**Calculated maximum atomic spin moment and density of states near the Fermi level for manganese-doped crystals that contain nitrogen**

Below are 8 manganese-doped crystals that contain nitrogen. For each, the maximum atomic spin moment and density of states near the Fermi level were calculated with r2SCAN, using the unnamed code.

| crystal | crystal structure | defect | max. spin moment of an atom (μB) | DOS within 0.4 eV of the Fermi level (states/eV per atom) |
|---|---|---|---|---|
| HfN | rock salt | Mn-doped, cell of 32 atoms | 4.13 | 0.289 |
| NbMoN2 | P-6m2 | Mn-doped, cell of 36 atoms | 3.90 | 0.365 |
| ZrTi2N3 | I4/mmm | Mn-doped, cell of 30 atoms | 3.77 | 0.362 |
| HfTi2CN2 | Imm2 | Mn-doped, cell of 30 atoms | 3.76 | 0.330 |
| WN | WC type | Mn-doped, cell of 36 atoms | 3.65 | 0.451 |
| VWN2 | Imm2 | Mn-doped, cell of 32 atoms | 3.50 | 0.402 |
| Ti3NbAl2N2 | P3m1 | Mn-doped, cell of 32 atoms | 3.46 | 0.415 |
| CrMo3N4 | P-6m2 | Mn-doped, cell of 32 atoms | 3.34 | 0.410 |

Crystals with a larger maximum atomic spin moment tend to have a lower density of states near the Fermi level. The rule is not strict. Compare Mn-doped NbMoN2 and Mn-doped HfTi2CN2. The maximum atomic spin moment of Mn-doped NbMoN2 is larger, at 3.90 μB against 3.76 μB. Yet its density of states near the Fermi level is higher: 0.365 states/eV per atom against 0.330 states/eV per atom. The density of states near the Fermi level reaches its maximum for Mn-doped WN and its minimum for Mn-doped HfN. The two values are 0.451 states/eV per atom and 0.289 states/eV per atom.